## Table of maximum zone-centre phonon frequency without LO shift, Young's modulus and minimum optical phonon frequency for crystals of space group Pm that contain nitrogen

I ran MACE-MPA-0 calculations in MACE 0.3.16 for 13 crystals of space group Pm that contain nitrogen, and the table gives the maximum zone-centre phonon frequency without LO shift, Young's modulus and minimum optical phonon frequency that came out of them.

```
crystal     max. phonon at Γ, no LO shift (cm⁻¹)  Young's modulus (GPa)  min. optical phonon at Γ (cm⁻¹)
In6As4PN                                  448.39                   62.4                            39.54
Ga6As4PN                                  457.18                   87.5                            53.34
La8Se3S3N4                                476.82                   74.7                            36.16
NbMo2CN2                                  498.73                  169.4                            68.18
Ti2Nb2CN                                  535.61                  236.8                           110.73
ZrTa2CN2                                  544.15                  249.8                            88.80
Ta2VCN2                                   571.65                  184.1                            84.63
YScInN3                                   574.91                  240.8                            94.99
Al6As4PN                                  591.23                   89.8                            65.32
TiTa2CN2                                  601.05                  241.6                            96.61
NbW2CN2                                   616.36                  177.9                            69.03
AlGa5Sb3N3                                658.37                   28.8                            28.84
Al2B2PN3                                  683.36                  184.0                           186.60
```

As a tendency, the Young's modulus and the minimum optical phonon frequency rise together in this table. ZrTa2CN2 and Al2B2PN3 go against this: with 249.8 GPa against 184.0 GPa, ZrTa2CN2 has the higher Young's modulus, while its minimum optical phonon frequency (88.80 cm⁻¹) is lower than that of Al2B2PN3 (186.60 cm⁻¹). The mean Young's modulus is 209.9 GPa for the 6 crystals that contain carbon and 109.7 GPa for all other crystals here.